We consider 18 crystals that contain scandium. Their Young's modulus, mean nearest-neighbour distance, density and formation energy, given in the table, are results of PET-MAD-S 1.6 calculations carried out in UPET.

```
crystal        structure  Young's modulus (GPa)  mean nearest-neighbour distance (Å)  density (g/cm³)  formation energy (eV/atom)
ScAuC             P6_3mc                    108                               2.3535            9.307                        0.02
ScTaP2          P6_3/mmc                    195                               2.5635            6.979                       −1.20
YScIn2N4            R-3m                    273                               2.3180            6.847                       −1.01
YScIn2N4            Pmmm                    285                               2.3069            6.783                       −1.00
Sc3In2N5            C2/m                    307                               2.2452            6.106                       −1.30
Y3ScCu4            Im-3m                     91                               2.9544            5.917                       −0.23
Sc2AlGaSb4        P4/mmm                     65                               2.9051            5.567                       −0.46
Na3Sc3Ag6AsP5         P3                     91                               2.6668            5.383                       −0.64
Sc6InN7             R-3m                    360                               2.2455            5.007                       −1.90
YScAlN3             C2/c                    312                               2.1321            4.822                       −1.69
YScAg2S4            Cmm2                     91                               2.5958            4.814                       −1.51
YSc5N6              Cmmm                    364                               2.2240            4.631                       −2.14
YSc4AlN6            P2/m                    345                               2.2065            4.597                       −1.95
ScTiCN               R3m                    413                               2.1797            4.552                       −1.50
YScAl4N6              Pm                    234                               1.9811            4.295                       −1.47
Sc3GaC             Pm-3m                    213                               2.4127            4.064                       −0.82
LiScSeS             P3m1                     44                               2.5238            3.002                       −1.75
Sc2PCl3           P4/mmm                    106                               2.5372            2.750                       −1.91
```

The mean nearest-neighbour distance and the Young's modulus tend to move in opposite directions: where the mean nearest-neighbour distance is larger, the Young's modulus is mostly lower. The tendency does not hold in every case. Compare Sc6InN7 and YScAl4N6: the former has the larger mean nearest-neighbour distance (2.2455 Å against 1.9811 Å), but its Young's modulus is higher (360 GPa against 234 GPa). The mean Young's modulus is 321 GPa among the 9 crystals that contain nitrogen and 112 GPa among the rest.